Below are densities of states near the Fermi level for 9 crystals of three elements. The values were computed with revTPSS, using VASP. Geometry relaxation was done separately, with PBE+D3(BJ). The column of mean atomic mass follows directly from each formula.

| crystal | DOS within 0.2 eV of the Fermi level (states/eV per atom) | mean atomic mass (u) |
|---|---|---|
| TaReSe4 (P-6m2) | 0.76 | 113.84 |
| PtMoS4 (P-6m2) | 0.52 | 69.88 |
| VPtSe4 (P2/m) | 0.49 | 93.65 |
| In2SbBr (P-6m2) | 0.43 | 107.83 |
| TaWSe4 (P-6m2) | 0.41 | 113.45 |
| FeNiO4 (R-3m) | 0.40 | 29.76 |
| CoNiO4 (R-3m) | 0.37 | 30.27 |
| ZnSiN2 (P-6m2) | 0.26 | 30.37 |
| ZnSnN2 (P-6m2) | 0.25 | 53.03 |

- Density of states near the Fermi level: maximum 0.76 states/eV per atom (TaReSe4), minimum 0.25 states/eV per atom (ZnSnN2).
- Mean atomic mass and density of states near the Fermi level tend to rise together: where mean atomic mass is higher, density of states near the Fermi level is mostly higher.
- The tendency does not hold for TaWSe4 and PtMoS4. Although the mean atomic mass of TaWSe4 (113.45 u) is higher than that of PtMoS4 (69.88 u), its density of states near the Fermi level (0.41 states/eV per atom) is lower than that of PtMoS4 (0.52 states/eV per atom).
- The same departure occurs for ZnSnN2 relative to FeNiO4: with mean atomic mass at 53.03 u against 29.76 u, the density of states near the Fermi level of ZnSnN2 is lower, at 0.25 states/eV per atom against 0.40 states/eV per atom.